# Computed minimum direct gap and effective electron mass for crystals that contain indium

With r2SCAN in GPAW 26.7.0, the minimum direct gap and effective electron mass were calculated for 9 crystals that contain indium. The table collects the results. The mean atomic mass is not a result of the calculations. It follows directly from the chemical formula.

<table>
<tr><th>crystal</th><th>structure</th><th>minimum direct gap (eV)</th><th>mean atomic mass (u)</th><th>electron mass (mₑ)</th></tr>
<tr><td>In7As2P5</td><td>C2</td><td>0.7</td><td>79.18</td><td>0.05</td></tr>
<tr><td>InBN2</td><td>R3m</td><td>1.2</td><td>38.41</td><td>0.19</td></tr>
<tr><td>In2Ge2O7</td><td>C2/m</td><td>2.7</td><td>44.26</td><td>0.26</td></tr>
<tr><td>Y5InN6</td><td>P2/m</td><td>1.1</td><td>53.62</td><td>0.29</td></tr>
<tr><td>Al4InSb4P</td><td>I-4</td><td>1.8</td><td>74.08</td><td>0.31</td></tr>
<tr><td>ScInO3</td><td>P6_3/mmc</td><td>3.0</td><td>41.55</td><td>0.32</td></tr>
<tr><td>Sc2AlInO6</td><td>R3</td><td>4.6</td><td>32.77</td><td>0.53</td></tr>
<tr><td>MgInBr3</td><td>Pnma</td><td>2.6</td><td>75.77</td><td>0.54</td></tr>
<tr><td>K3InF6</td><td>Fm-3m</td><td>6.3</td><td>34.61</td><td>0.58</td></tr>
</table>

Of all entries, K3InF6 has the largest effective electron mass (0.58 mₑ) and In7As2P5 the smallest (0.05 mₑ). Crystals with a larger effective electron mass mostly have a larger minimum direct gap as well, though the rule does not hold for every pair. One exception is Al4InSb4P: its effective electron mass is larger than that of In2Ge2O7 (0.31 mₑ against 0.26 mₑ), yet its minimum direct gap is smaller, at 1.8 eV against 2.7 eV. Likewise, MgInBr3 has a larger effective electron mass than ScInO3 (0.54 mₑ and 0.32 mₑ, respectively), while its minimum direct gap is smaller than that of ScInO3 (2.6 eV against 3.0 eV).